## Volume per atom, density and formation energy for a set of crystals of space group R-3

This section reports volume per atom, density and formation energy of 9 crystals of space group R-3, computed with r2SCAN+D3(BJ)-ATM in the unnamed plane-wave code. The mean atomic mass is not a calculated quantity. It follows directly from the chemical formula.

```
crystal    volume per atom (Å³)  mean atomic mass (u)  density (g/cm³)  formation energy (eV/atom)
TiZnO3                     10.2                  32.2             5.23                      −2.678
SrTiO3                     13.1                  36.7             4.65                      −3.367
GaIn3O6                    11.9                  51.0             7.14                      −1.892
KNbO3                      15.0                  36.0             3.97                      −2.766
RbSbF6                     15.7                  40.2             4.23                      −2.806
Ba2TaBiO6                  15.7                  76.1             8.06                      −2.808
Al3InO6                     9.5                  29.2             5.13                      −2.892
CaTiO3                     12.0                  27.2             3.76                      −3.438
Ga3InO6                    10.3                  42.0             6.75                      −2.010
```

There is a tendency for the density to be higher in crystals whose mean atomic mass is higher, with some exceptions. A counterexample is RbSbF6 against TiZnO3: its mean atomic mass is higher (40.2 u against 32.2 u), but its density of 4.23 g/cm³ is lower than the 5.23 g/cm³ of TiZnO3. RbSbF6 is the less dense of the two although its atoms are heavier than those of TiZnO3. The reason is its larger volume per atom, 15.7 Å³ against 10.2 Å³. Since density is mean atomic mass divided by volume per atom, this accounts for the difference. The 3 crystals that contain indium have a mean density of 6.34 g/cm³. For the others the mean is 4.98 g/cm³.